In this experiment the electron affinity, ionisation energy and minimum direct gap of 13 films that contain antimony were computed with PBE+D3, and GPAW 26.7.0 was used for all runs. The table collects the results. Lattice and atomic positions were taken from an earlier relaxation carried out with PBEsol.

```
crystal            crystal structure                    film  electron affinity (eV)  ionisation energy (eV)  minimum direct gap (eV)
Ca2SbCl(11-20)                  P3m1                   9.2 Å                     2.7                     4.1                     1.31
AlInSbAs(11-20)                  R3m                   4.3 Å                     3.5                     5.0                     1.74
GaInSbAs(11-20)                 P3m1                   4.3 Å                     3.8                     5.2                     1.42
AlGaInSb3(010)                    Cm                  19.9 Å                     3.8                     4.4                     0.62
In2SbP(11-20)                    R3m                   8.8 Å                     3.9                     4.8                     0.95
AlGa2SbP2(11-20)                P3m1                   8.0 Å                     4.0                     4.9                     1.24
GaBSb2(11-20)                   P3m1                   7.9 Å                     4.0                     4.4                     0.79
AlGa2SbAs2(11-20)               P3m1                   8.3 Å                     4.0                     4.9                     1.15
GaAlSb2(11-20)                   R3m                   8.7 Å                     4.0                     4.7                     1.03
BiSb3(11-20)                     R3m                   6.6 Å                     4.1                     4.3                     0.25
BiSbTe2Se(010)                    Cm                   6.4 Å                     4.2                     4.4                     0.22
ZnSnSbAs(110)                      –  9 Å, As at the surface                     4.4                     4.7                     0.67
ZnSnSbP(110)                       –   9 Å, P at the surface                     4.5                     4.9                     0.52
```

- No crystal here exceeds AlInSbAs(11-20) in minimum direct gap, which reaches 1.74 eV, and none falls below BiSbTe2Se(010), which comes to 0.22 eV.
- In most pairs of crystals, the one with the larger minimum direct gap has the smaller electron affinity.
- AlGa2SbP2(11-20) and AlGaInSb3(010) go against this tendency: AlGa2SbP2(11-20) has the larger minimum direct gap (1.24 eV against 0.62 eV), yet its electron affinity is larger, 4.0 eV against 3.8 eV.